Calculated values of the gap between filled and empty levels and defect formation energy are presented for 15 point defects in crystals that contain sulfur. The calculations were carried out with VASP at the PBE+D3(BJ) level.

| crystal | crystal structure | defect | gap between filled and empty levels (eV) | defect formation energy (eV) |
|---|---|---|---|---|
| Sb2TeSeS | R3m | S interstitial, cell of 36 atoms | 0.239 | 1.07 |
| SnSeS | P2_1/m | Se vacancy, +1.6% biaxial strain in the (100) plane, cell of 23 atoms | 0.440 | 1.45 |
| Sb2Te2S | R3m | Sb vacancy (3-fold site), cell of 34 atoms | 0.000 | 1.67 |
| HfSnSe2S2 | P3m1 | S vacancy (next to 3 Sn), −3.6% biaxial strain in the (0001) plane, cell of 23 atoms | 0.077 | 1.70 |
| WMoTe2S2 | P-6m2 | Te vacancy, −0.75% biaxial strain in the (0001) plane, cell of 23 atoms | 0.000 | 1.84 |
| SiSnS4 | P-4m2 | Si-on-S antisite (next to 2 Si), cell of 24 atoms | 0.309 | 2.70 |
| Sn2SeS3 | P3m1 | Sn vacancy (next to 3 S and 3 Se), cell of 23 atoms | 0.631 | 2.83 |
| Mo2TeSe2S | P3m1 | Se vacancy (site 2 of 2), cell of 23 atoms | 0.050 | 3.25 |
| WMoTeS3 | P3m1 | W vacancy, cell of 23 atoms | 0.000 | 3.31 |
| HfSn3S8 | Cm | Sn vacancy (site 2 of 3), cell of 23 atoms | 0.000 | 3.38 |
| W3MoS8 | P-6m2 | S vacancy (site 4 of 4), cell of 47 atoms | 0.414 | 3.45 |
| Mo2TeS3 | P3m1 | S vacancy (site 2 of 3), cell of 23 atoms | 0.000 | 3.54 |
| Al4Se3S | P3m1 | S vacancy, cell of 31 atoms | 0.706 | 4.02 |
| ZrHf2Se3S3 | P3m1 | Hf vacancy (site 1 of 2), cell of 35 atoms | 0.436 | 6.46 |
| ZrHfSeS3 | P3m1 | Hf vacancy (next to 6 S), cell of 35 atoms | 0.359 | 7.30 |

The Hf vacancy in ZrHfSeS3 shows the highest defect formation energy of the set (7.30 eV). At the other end lies the S interstitial in Sb2TeSeS, with 1.07 eV. For the crystals listed, knowledge of the gap between filled and empty levels gives little indication of the defect formation energy. A mean defect formation energy of 4.71 eV is obtained for the 4 crystals that contain hafnium, as opposed to 2.65 eV for the rest of the set. Energies are quoted for neutral defects, with the pure elements serving as the reference for exchanged atoms.